Overview of substitution energy and density of states near the Fermi level for gallium-doped crystals

For 11 gallium-doped crystals, the table lists substitution energy and density of states near the Fermi level. These are calculated values, obtained with PBEsol in GPAW.

| crystal | crystal structure | defect | substitution energy (eV) | DOS within 0.4 eV of the Fermi level (states/eV per atom) |
|---|---|---|---|---|
| Si4GeC3 | Pm | Ga-doped, cell of 32 atoms | -0.47 | 0.079 |
| Ge5C | I-4m2 | Ga-doped, cell of 30 atoms | -3.05 | 0.149 |
| Al7Co | P2/m | Ga-doped, cell of 32 atoms | 0.02 | 0.465 |
| ZrHfSi2 | P2_1/m | Ga-doped, cell of 32 atoms | 0.58 | 0.304 |
| TaAlOs2 | Heusler | Ga-doped, cell of 32 atoms | 0.84 | 0.073 |
| SrAl2Si2 | P-3m1 | Ga-doped, cell of 30 atoms | 0.54 | 0.206 |
| Si | I4_1/amd | Ga-doped, cell of 32 atoms | 0.20 | 0.370 |
| AlMoGe | P3_212 | Ga-doped, cell of 27 atoms | 0.34 | 0.470 |
| Hf3Rh3Si2Ge | P-6 | Ga-doped, cell of 27 atoms | 0.66 | 0.562 |
| TiNbAl6 | C2/m | Ga-doped, cell of 24 atoms | 0.01 | 0.316 |
| AlNi | CsCl type | Ga-doped, cell of 32 atoms | 0.50 | 0.430 |

The substitution energy does not follow the density of states near the Fermi level in any clear way in this set. The density of states near the Fermi level is highest for Ga-doped Hf3Rh3Si2Ge, at 0.562 states/eV per atom, and lowest for Ga-doped TaAlOs2, at 0.073 states/eV per atom.